### Density and band gap of crystals of space group Imm2 that contain phosphorus

Below are 13 crystals of space group Imm2 that contain phosphorus. Their density and band gap were calculated using PBEsol as implemented in VASP 6.6.1. Unlike the other columns, the mean atomic mass comes straight from the formula rather than from the calculations.

<table>
<tr><th>crystal</th><th>density (g/cm³)</th><th>band gap (eV)</th><th>mean atomic mass (u)</th></tr>
<tr><td>B5As2P3</td><td>3.991</td><td>1.0</td><td>29.7</td></tr>
<tr><td>GaB2P3</td><td>3.648</td><td>0.4</td><td>30.7</td></tr>
<tr><td>Al3Ga2P4N</td><td>3.303</td><td>0.6</td><td>35.8</td></tr>
<tr><td>AlGa4P5</td><td>3.792</td><td>1.5</td><td>46.1</td></tr>
<tr><td>Ga5P4N</td><td>4.472</td><td>0.2</td><td>48.7</td></tr>
<tr><td>Al3In2AsP4</td><td>3.723</td><td>1.4</td><td>50.9</td></tr>
<tr><td>Ga7As2P3N2</td><td>5.025</td><td>0.0</td><td>54.2</td></tr>
<tr><td>Ga2InP3</td><td>4.425</td><td>1.2</td><td>57.9</td></tr>
<tr><td>TaNb3P4</td><td>7.789</td><td>0.0</td><td>72.9</td></tr>
<tr><td>TaNb2P3</td><td>8.198</td><td>0.0</td><td>76.6</td></tr>
<tr><td>GaIn2SbP2</td><td>5.096</td><td>0.3</td><td>80.5</td></tr>
<tr><td>Ga3In2Sb3P2</td><td>5.328</td><td>0.2</td><td>86.6</td></tr>
<tr><td>Al2GaBi2P</td><td>5.772</td><td>0.0</td><td>95.4</td></tr>
</table>

The density generally runs against the band gap: where one is larger, the other is usually lower. Compare AlGa4P5 and Al3Ga2P4N: 1.5 eV against 0.6 eV for the band gap, but 3.792 g/cm³ against 3.303 g/cm³ for the density, so the density of AlGa4P5 is higher despite its larger band gap. The 4 crystals that contain aluminium have a mean band gap of 0.9 eV, against 0.4 eV for the rest.